The numbers below are calculated, not measured. They give density of states near the Fermi level, maximum zone-centre phonon frequency without LO shift and minimum optical phonon frequency for 8 crystals that contain scandium, from PBEsol runs in SIESTA 5.4.2.

```
crystal     structure  DOS within 0.2 eV of the Fermi level (states/eV per atom)  max. phonon at Γ, no LO shift (cm⁻¹)  min. optical phonon at Γ (cm⁻¹)
ScAuPb2       Heusler                                                      0.825                                 144.4                             58.9
ScAu2          I4/mmm                                                      0.344                                 221.6                            110.0
Sc2ZnPb        P4/mmm                                                      0.639                                 223.4                             92.4
Sc2ZnSn        P4/mmm                                                      0.563                                 231.1                            110.7
ScAuSn       P6_3/mmc                                                      0.829                                 243.8                            -61.4
NaScSn   half-Heusler                                                      0.233                                 258.6                            112.4
Sc3AlO          Pm-3m                                                      0.635                                 503.8                            232.3
ScNbH2           Pmmm                                                      0.461                                1452.2                            146.7
```

Minimum optical phonon frequency and maximum zone-centre phonon frequency without LO shift tend to go together. Where the minimum optical phonon frequency is higher, the maximum zone-centre phonon frequency without LO shift is usually higher too. The trend breaks for ScAu2 and ScAuSn. Their minimum optical phonon frequencies are 110.0 cm⁻¹ and -61.4 cm⁻¹, their maximum zone-centre phonon frequencies without LO shift 221.6 cm⁻¹ and 243.8 cm⁻¹. So ScAu2 has the higher minimum optical phonon frequency but a lower maximum zone-centre phonon frequency without LO shift. The maximum zone-centre phonon frequency without LO shift ranges from 144.4 cm⁻¹ for ScAuPb2 to 1452.2 cm⁻¹ for ScNbH2. In the phonon table, a negative frequency stands for an imaginary one. It means the structure is not stable in this form.